## Results for crystals of space group Cm: mean nearest-neighbour distance, formation energy and density

For 8 crystals of space group Cm, the mean nearest-neighbour distance, formation energy and density were calculated with PBE using GPAW. The results are tabulated below.

| crystal | mean nearest-neighbour distance (Å) | formation energy (eV/atom) | density (g/cm³) |
|---|---|---|---|
| SiGe9 | 2.47 | 0.01 | 4.8 |
| SiGeSn2 | 2.55 | 0.09 | 4.9 |
| Ga3InAs4 | 2.51 | -0.30 | 5.1 |
| Ge9Sn | 2.51 | 0.02 | 5.1 |
| TaSi4C5 | 1.92 | -0.07 | 5.2 |
| Zn3CdHg2Se6 | 2.54 | -0.51 | 6.1 |
| Nb6AsP5 | 2.54 | -0.98 | 6.7 |
| Ta2NbV2C5 | 2.12 | -0.55 | 9.8 |

The table showed a tendency for the formation energy to be lower in crystals whose density was higher. One case ran the other way: SiGeSn2, with the higher density (4.9 g/cm³ against 4.8 g/cm³ for SiGe9), had a formation energy of 0.09 eV/atom, higher than the 0.01 eV/atom of SiGe9.